**Elastic constant C13, elastic constant C11 and minimum direct gap of crystals that contain oxygen**

What follows are the calculated elastic constant C13, elastic constant C11 and minimum direct gap of 12 crystals that contain oxygen. The method was PBE, and the program was GPAW 26.7.0. The mean atomic mass needs no simulation. Each formula determines it.

```
crystal             C13 (GPa)  C11 (GPa)  mean atomic mass (u)  minimum direct gap (eV)
CO2 (P4_12_12)           57.7        326                  14.7                      6.8
MgSiO3 (R3c)            101.2        441                  20.1                      5.0
SiGeO4 (I-4m2)          138.9        373                  27.5                      3.7
Mg2GeO4 (P-3m1)          56.0        160                  26.5                      3.3
TaAlO4 (I-4m2)          122.4        369                  45.3                      2.5
PbAs2O6 (P-31m)          57.1        252                  50.3                      2.5
Mg3ZnO4 (P3m1)           74.7        187                  25.3                      2.1
CdMoSnO6 (P312)          54.2        210                  47.0                      2.1
TiO2 (rutile)           149.7        259                  26.6                      1.9
Al2CuAgO4 (P-6m2)        72.2        281                  36.2                      1.8
GeSnO4 (I-4m2)          116.1        275                  42.6                      1.6
Ba2InAgO4 (P4/mmm)       43.2        143                  70.2                      1.5
```

The elastic constant C13 is highest for TiO2 (149.7 GPa) and lowest for Ba2InAgO4 (43.2 GPa). The elastic constant C13 and the elastic constant C11 mostly move together. A higher elastic constant C13 usually comes with a higher elastic constant C11. The tendency does not hold for TiO2 and MgSiO3. Of the two, TiO2 has the higher elastic constant C13, at 149.7 GPa compared with 101.2 GPa. But its elastic constant C11 of 259 GPa is lower than the 441 GPa of MgSiO3.